# Mean nearest-neighbour distance and lattice parameter c of crystals of space group R3c that contain oxygen

Below are 8 crystals of space group R3c that contain oxygen with their mean nearest-neighbour distance and lattice parameter c. I computed every value in UPET 0.3.1 at the PET-OMAD-S+D3(BJ) level.

```
crystal  mean nearest-neighbour distance (Å)  c (Å)
ScInO3                                2.0600  14.28
ZnSnO3                                1.9962  13.91
GaInO3                                1.9702  13.69
AlBiO3                                1.9686  13.10
LiTaO3                                1.9318  13.70
LuAlO3                                1.9296  12.76
AlInO3                                1.9233  13.19
AlGaO3                                1.8759  13.13
```

- In this table ScInO3 reaches the largest mean nearest-neighbour distance, 2.0600 Å, while AlGaO3 has the smallest mean nearest-neighbour distance, 1.8759 Å.
- Crystals with a larger mean nearest-neighbour distance mostly have a larger lattice parameter c as well.
- Compare AlBiO3 with AlInO3. With 1.9686 Å against 1.9233 Å, AlBiO3 has a larger mean nearest-neighbour distance, yet its lattice parameter c of 13.10 Å is smaller than the 13.19 Å of AlInO3.
- I see the same kind of exception for LuAlO3 and AlGaO3. With 1.9296 Å, LuAlO3 has a larger mean nearest-neighbour distance than AlGaO3 with 1.8759 Å, but its lattice parameter c of 12.76 Å is smaller than the 13.13 Å of AlGaO3.